We look at the mean nearest-neighbour distance and formation energy of 10 crystals of space group C2/m. The numbers are calculated, not measured. The method is PBEsol, and the program is GPAW. Note the difference in origin: the mean atomic mass is set by the formula, while the other values are calculated.

\begin{tabular}{lrrr}
\hline
crystal & mean nearest-neighbour distance (Å) & formation energy (eV/atom) & mean atomic mass (u) \\
\hline
Si3C2 & 1.7912 & 0.2984 & 22 \\
Li6ZnGa2 & 2.5858 & -0.1592 & 27 \\
FeSe4 & 2.3318 & -0.1799 & 74 \\
CoGe & 2.3701 & -0.2916 & 66 \\
Cd2Pb3Te5 & 3.0615 & -0.3112 & 148 \\
KAg3Se2 & 2.7233 & -0.3947 & 87 \\
ZrHfW2C4 & 2.2109 & -0.5115 & 86 \\
Li2InBiS4 & 2.6365 & -0.8565 & 58 \\
MnH4Br2O2 & 1.4028 & -1.0030 & 28 \\
Al4GeO8 & 1.8085 & -2.7402 & 24 \\
\hline
\end{tabular}

Crystals with a larger mean nearest-neighbour distance mostly have a higher mean atomic mass as well. This is a tendency, not a strict rule. Li6ZnGa2 and ZrHfW2C4 do not fit the tendency. Li6ZnGa2 has a larger mean nearest-neighbour distance (2.5858 Å, against 2.2109 Å for ZrHfW2C4). Its mean atomic mass is lower all the same (27 u, against 86 u). The range of the mean nearest-neighbour distance runs from 1.4028 Å for MnH4Br2O2 to 3.0615 Å for Cd2Pb3Te5.